## Computed effective hole mass and band gap of crystals that contain bismuth

GPAW 26.7.0 calculations at the r2SCAN level provide the effective hole mass and band gap listed here for 7 crystals that contain bismuth. The crystal structures had been relaxed with PBEsol before these calculations. Mean atomic masses in the table follow from the formulas and are not results of the calculations.

```
crystal           hole mass (mₑ)  band gap (eV)  mean atomic mass (u)
Na2BiSbO6 (R3)               4.4           1.09                  47.3
Li2NbBiO6 (Amm2)             3.4           0.91                  41.2
KNa2BiF6 (Fm-3m)             1.8           3.79                  40.8
Bi2SeO2 (I4/mmm)             0.5           0.91                 105.8
Li9BiSb2 (Immm)              0.3           0.98                  42.9
Li3Bi (Fm-3m)                0.2           0.78                  57.4
Ge2Bi2Te5 (Cm)               0.2           0.33                 133.5
```

- As a rule, a larger effective hole mass goes with a larger band gap in this table, though not in every case.
- One exception is Li2NbBiO6: its effective hole mass is larger than that of Li9BiSb2 (3.4 mₑ against 0.3 mₑ), yet its band gap is smaller (0.91 eV against 0.98 eV).
- The 3 crystals that contain oxygen have a mean effective hole mass of 2.8 mₑ, the others one of 0.6 mₑ.